## A comparison of lattice parameter a and Debye temperature across crystals with the rock-salt structure that contain selenium

This table summarises the lattice parameter a and Debye temperature of 11 crystals with the rock-salt structure that contain selenium. The values are not measured but were calculated with PBE in VASP. It should be kept in mind that the mean atomic mass is determined by the formula, not by the calculations.

```json
[
  {"crystal": "FeSe", "mean atomic mass (u)": 67.4, "a (Å)": 5.156, "elastic Debye temperature (K)": 316},
  {"crystal": "ScSe", "mean atomic mass (u)": 62.0, "a (Å)": 5.481, "elastic Debye temperature (K)": 338},
  {"crystal": "MgSe", "mean atomic mass (u)": 51.6, "a (Å)": 5.504, "elastic Debye temperature (K)": 381},
  {"crystal": "GeSe", "mean atomic mass (u)": 75.8, "a (Å)": 5.662, "elastic Debye temperature (K)": 328},
  {"crystal": "CdSe", "mean atomic mass (u)": 95.7, "a (Å)": 5.743, "elastic Debye temperature (K)": 233},
  {"crystal": "YSe", "mean atomic mass (u)": 83.9, "a (Å)": 5.770, "elastic Debye temperature (K)": 264},
  {"crystal": "NdSe", "mean atomic mass (u)": 111.6, "a (Å)": 6.033, "elastic Debye temperature (K)": 220},
  {"crystal": "SnSe", "mean atomic mass (u)": 98.8, "a (Å)": 6.057, "elastic Debye temperature (K)": 241},
  {"crystal": "EuSe", "mean atomic mass (u)": 115.5, "a (Å)": 6.096, "elastic Debye temperature (K)": 236},
  {"crystal": "LaSe", "mean atomic mass (u)": 108.9, "a (Å)": 6.104, "elastic Debye temperature (K)": 245},
  {"crystal": "BaSe", "mean atomic mass (u)": 108.2, "a (Å)": 6.685, "elastic Debye temperature (K)": 209}
]
```

The table shows a broad inverse tendency: where the mean atomic mass is higher, the Debye temperature is usually lower. EuSe departs from this trend. Its mean atomic mass is higher than that of BaSe (115.5 u against 108.2 u), yet its Debye temperature is higher (236 K against 209 K). Another such case is that of LaSe and CdSe. The mean atomic mass of LaSe, 108.9 u, is higher than that of CdSe, 95.7 u, whereas the Debye temperature of LaSe (245 K) is higher than that of CdSe (233 K).